We report calculated mean nearest-neighbour distance, work function, energy above the bulk and band gap for 11 single layers that contain tellurium. Calculations used r2SCAN+D3(BJ) in VASP.

```
crystal    mean nearest-neighbour distance (Å)  work function (eV)  energy above the bulk (J/m²)  band gap (eV)
ZrTe5                                    2.888               4.437                         0.282          0.000
TaIrTe4                                  2.694               4.505                         0.430          0.000
MoTe2                                    2.732               4.662                         0.415          0.000
PtTe                                     2.597               4.724                         0.773          0.000
ZrNbTe2S2                                2.611               4.856                         0.428          0.000
TiTe2                                    2.769               4.918                         0.423          0.000
Zr4Te5Se3                                2.777               4.938                         0.345          0.000
VTe2                                     2.717               4.956                         0.425          0.000
Ti2PTe2                                  2.593               5.008                         0.441          0.000
ZrSnTe4                                  2.916               5.431                         0.310          0.000
In2Te3                                   2.923               5.601                         0.351          0.000
```

A larger mean nearest-neighbour distance is mostly accompanied by a lower energy above the bulk. For In2Te3 and ZrTe5 the trend does not hold: In2Te3 has the larger mean nearest-neighbour distance (2.923 Å, 2.888 Å for ZrTe5), and its energy above the bulk of 0.351 J/m² is higher than the 0.282 J/m² of ZrTe5. The mean nearest-neighbour distance ranges from 2.593 Å for Ti2PTe2 to 2.923 Å for In2Te3. For PtTe and Ti2PTe2, mean nearest-neighbour distance agrees closely (2.597 Å against 2.593 Å), but energy above the bulk does not (0.773 J/m² against 0.441 J/m²).